# Results for crystals of four elements: Poisson's ratio, elastic constant C12 and shear modulus

For 10 crystals of four elements, the Poisson's ratio, elastic constant C12 and shear modulus were calculated with PET-OMat-S using UPET. The results are collected in the following table.

```
crystal      structure  Poisson's ratio  C12 (GPa)  shear modulus (GPa)
Ta2WMoN4         P-6m2           0.2799      203.5                  180
TiCrWN3          P-3m1           0.3613      191.8                   88
GaIn4Sb4As        R-3m           0.3655       29.9                   14
LaTiBi2O6           R3           0.3677       93.4                   26
PrAlSO2         P4/mmm           0.2714      171.1                   75
MnFe3Pd2Pt2       P4mm           0.3018       58.5                   71
CrInCoCu          P4mm           0.3471      116.1                   38
ScHfGaAu         F-43m           0.4086      102.4                   21
Ca2NiMoO6        Fm-3m           0.3005       91.0                   65
AlGaNiPd          P4mm           0.3580      124.6                   45
```

Of the crystals in the table, Ta2WMoN4 has the highest elastic constant C12 at 203.5 GPa, and GaIn4Sb4As the lowest at 29.9 GPa. Crystals with a higher shear modulus tend to have a higher elastic constant C12 as well, although the relation is not strict. One departure from the trend concerns MnFe3Pd2Pt2 and CrInCoCu. With a shear modulus of 71 GPa, MnFe3Pd2Pt2 lies above CrInCoCu at 38 GPa, but its elastic constant C12, 58.5 GPa, is lower than that of CrInCoCu, 116.1 GPa. The tendency likewise fails for Ca2NiMoO6 relative to ScHfGaAu. With values of 65 GPa and 21 GPa, the shear modulus of Ca2NiMoO6 is higher, whereas its elastic constant C12 (91.0 GPa) is lower than that of ScHfGaAu (102.4 GPa).